Using VASP at the LDA level, I obtained the Fermi velocity and density of states near the Fermi level for 20 crystals of four elements, as tabulated below.

```json
[
  {"crystal": "AlBSbN", "structure": "R3m", "mean Fermi velocity (×10⁵ m/s)": 5.3, "DOS within 0.2 eV of the Fermi level (states/eV per atom)": 0.16},
  {"crystal": "HfTiCN", "structure": "P4/mmm", "mean Fermi velocity (×10⁵ m/s)": 7.0, "DOS within 0.2 eV of the Fermi level (states/eV per atom)": 0.28},
  {"crystal": "LiGaCdPt", "structure": "F-43m", "mean Fermi velocity (×10⁵ m/s)": 11.1, "DOS within 0.2 eV of the Fermi level (states/eV per atom)": 0.28},
  {"crystal": "ZnHgSeS", "structure": "P4/mmm", "mean Fermi velocity (×10⁵ m/s)": 7.0, "DOS within 0.2 eV of the Fermi level (states/eV per atom)": 0.30},
  {"crystal": "InBSbAs", "structure": "R3m", "mean Fermi velocity (×10⁵ m/s)": 8.9, "DOS within 0.2 eV of the Fermi level (states/eV per atom)": 0.37},
  {"crystal": "ZrMoCN", "structure": "P3m1", "mean Fermi velocity (×10⁵ m/s)": 3.8, "DOS within 0.2 eV of the Fermi level (states/eV per atom)": 0.38},
  {"crystal": "WMoSiN", "structure": "Pmm2", "mean Fermi velocity (×10⁵ m/s)": 3.8, "DOS within 0.2 eV of the Fermi level (states/eV per atom)": 0.41},
  {"crystal": "ZnPdRuPb", "structure": "P4mm", "mean Fermi velocity (×10⁵ m/s)": 4.9, "DOS within 0.2 eV of the Fermi level (states/eV per atom)": 0.42},
  {"crystal": "CoCuBC", "structure": "Amm2", "mean Fermi velocity (×10⁵ m/s)": 2.7, "DOS within 0.2 eV of the Fermi level (states/eV per atom)": 0.52},
  {"crystal": "ZrWSiN", "structure": "R3m", "mean Fermi velocity (×10⁵ m/s)": 3.6, "DOS within 0.2 eV of the Fermi level (states/eV per atom)": 0.61},
  {"crystal": "AlCoTeSe", "structure": "P3m1", "mean Fermi velocity (×10⁵ m/s)": 4.5, "DOS within 0.2 eV of the Fermi level (states/eV per atom)": 0.63},
  {"crystal": "TaWSiC", "structure": "R3m", "mean Fermi velocity (×10⁵ m/s)": 4.3, "DOS within 0.2 eV of the Fermi level (states/eV per atom)": 0.71},
  {"crystal": "LuCoTeSe", "structure": "P3m1", "mean Fermi velocity (×10⁵ m/s)": 3.3, "DOS within 0.2 eV of the Fermi level (states/eV per atom)": 0.71},
  {"crystal": "NbRuCN", "structure": "P-6m2", "mean Fermi velocity (×10⁵ m/s)": 3.9, "DOS within 0.2 eV of the Fermi level (states/eV per atom)": 0.74},
  {"crystal": "TaCoAgRu", "structure": "Pmmm", "mean Fermi velocity (×10⁵ m/s)": 2.6, "DOS within 0.2 eV of the Fermi level (states/eV per atom)": 0.76},
  {"crystal": "TaMoSiC", "structure": "R3m", "mean Fermi velocity (×10⁵ m/s)": 3.9, "DOS within 0.2 eV of the Fermi level (states/eV per atom)": 0.78},
  {"crystal": "ZrRuSiN", "structure": "R3m", "mean Fermi velocity (×10⁵ m/s)": 2.2, "DOS within 0.2 eV of the Fermi level (states/eV per atom)": 0.79},
  {"crystal": "NaTiSeS", "structure": "Pmm2", "mean Fermi velocity (×10⁵ m/s)": 1.5, "DOS within 0.2 eV of the Fermi level (states/eV per atom)": 0.81},
  {"crystal": "TaMnAlPt", "structure": "F-43m", "mean Fermi velocity (×10⁵ m/s)": 2.5, "DOS within 0.2 eV of the Fermi level (states/eV per atom)": 0.95},
  {"crystal": "TiTaWMo", "structure": "Cmm2", "mean Fermi velocity (×10⁵ m/s)": 4.1, "DOS within 0.2 eV of the Fermi level (states/eV per atom)": 1.03}
]
```

- Across the table, the density of states near the Fermi level and the Fermi velocity broadly move in opposite directions.
- An exception is found for TiTaWMo and CoCuBC: the density of states near the Fermi level of TiTaWMo is higher (1.03 states/eV per atom against 0.52 states/eV per atom), yet its Fermi velocity is higher (4.1 ×10⁵ m/s against 2.7 ×10⁵ m/s).
- I find the highest Fermi velocity for LiGaCdPt and the lowest for NaTiSeS, at 11.1 ×10⁵ m/s and 1.5 ×10⁵ m/s respectively.

The calculations say nothing about whether each of these crystals can be produced, and some have so far only been described on paper.